Distance to the site's neighbours and maximum gap near the Fermi level of point defects in crystals that contain tellurium

For 7 point defects in crystals that contain tellurium, we worked out the distance to the site's neighbours and maximum gap near the Fermi level. The method was LDA, and the program was GPAW. The table shows the values.

```
crystal	crystal structure	defect	mean distance to neighbours (Å)	max. gap near the Fermi level (eV)
Li2Te	antifluorite	6.25% As	2.59	2.1
MoTe2	–	8.33% Re, sheet	2.65	1.0
ZnCdTe2	P-4m2	12.5% Ag	2.68	0.8
WTe2	–	Sc-doped, sheet, cell of 36 atoms	2.79	0.6
BiSbTe3	–	14.3% Pb, sheet	3.21	0.5
GeSb2Te2S2	–	12.5% Sn, sheet	2.71	0.2
CdTe	wurtzite	25% Mn, +1.6% biaxial strain in the (0001) plane	2.72	0.2
```

There is a trend in the table. Crystals with a larger distance to the site's neighbours tend to have a smaller maximum gap near the Fermi level. The trend does not hold for Sc-doped WTe2 and GeSb2Te2S2 with 12.5% Sn. Sc-doped WTe2 has a distance to the site's neighbours of 2.79 Å and GeSb2Te2S2 with 12.5% Sn one of 2.71 Å. Still, the maximum gap near the Fermi level of Sc-doped WTe2 is larger: 0.6 eV against 0.2 eV.